For 11 gallium-doped crystals we computed the substitution energy and change in volume per atom with r2SCAN+SOC in the unnamed code, and the results are collected in the table.

\begin{tabular}{lrrrr}
\hline
crystal & crystal structure & defect & substitution energy (eV) & change in volume (\%) \\
\hline
Mo3Sn & Pm-3n & Ga-doped, cell of 32 atoms & -0.96 & -1.1 \\
TiAlCu2 & Heusler & Ga-doped, cell of 32 atoms & 0.28 & -0.1 \\
CdSnP2 & I-42d & Ga-doped, cell of 32 atoms & 0.45 & -0.7 \\
CuSn & NiAs type & Ga-doped, cell of 32 atoms & 0.00 & -1.2 \\
InRh & CsCl type & Ga-doped, cell of 32 atoms & -0.11 & -1.0 \\
Cu2ZnSnS4 & I-4 & Ga-doped, cell of 40 atoms & 1.25 & 2.3 \\
CoPtO2 & R-3m & Ga-doped, cell of 28 atoms & -1.42 & -0.2 \\
CoSi2 & fluorite & Ga-doped, cell of 24 atoms & 0.77 & 1.1 \\
YB4 & P4/mbm & Ga-doped, cell of 40 atoms & 4.80 & 4.1 \\
CaCuO2 & P4/mmm & Ga-doped, cell of 32 atoms & -1.66 & 0.9 \\
BN & wurtzite & Ga-doped, cell of 72 atoms & 4.56 & 2.3 \\
\hline
\end{tabular}

Most crystals with a higher substitution energy also show a larger change in volume per atom, but this holds as a tendency rather than a rule. Compare Ga-doped CuSn with Ga-doped CaCuO2. Although Ga-doped CuSn has a higher substitution energy (0.00 eV versus -1.66 eV), its change in volume per atom is smaller (-1.2 % versus 0.9 %). All defects here carry no charge. Their energies are given for atoms exchanged with the pure elements.